**Young's modulus, minimum direct gap and elastic constant C11 across crystals of three elements**

Here are 12 crystals of three elements, each with its Young's modulus, minimum direct gap and elastic constant C11. The numbers come from calculations with LDA, run in VASP.

\begin{tabular}{lrrrr}
\hline
crystal & structure & Young's modulus (GPa) & minimum direct gap (eV) & C11 (GPa) \\
\hline
BeGeN2 & I-42d & 360.26 & 3.1 & 331.7 \\
TiSiC2 & P-4m2 & 197.64 & 0.2 & 378.4 \\
MgSnO3 & cubic perovskite & 197.55 & 2.1 & 340.1 \\
ScPtSb & half-Heusler & 158.20 & 1.0 & 199.5 \\
Ga3AsP2 & I-4m2 & 130.01 & 1.3 & 164.0 \\
GaInP2 & P-4m2 & 107.98 & 0.9 & 143.4 \\
MoTeSe & P-6m2 & 93.21 & 0.7 & 168.2 \\
Ca2PI & R-3m & 64.10 & 1.6 & 83.6 \\
MgZnSe2 & P6\_3mc & 55.06 & 1.6 & 89.6 \\
NaNO3 & R-3c & 45.70 & 3.3 & 85.2 \\
Rb2PdC2 & P-3m1 & 42.66 & 1.5 & 41.1 \\
Cs2PdC2 & P-3m1 & 37.91 & 1.7 & 39.0 \\
\hline
\end{tabular}

In most cases, the crystals with the higher elastic constant C11 also show the higher Young's modulus. TiSiC2 and BeGeN2 break the pattern. The elastic constant C11 of TiSiC2, 378.4 GPa, is higher than the 331.7 GPa of BeGeN2. Even so, its Young's modulus is lower: 197.64 GPa against 360.26 GPa. At the top of the Young's modulus scale sits BeGeN2, with 360.26 GPa. At the bottom sits Cs2PdC2, with 37.91 GPa.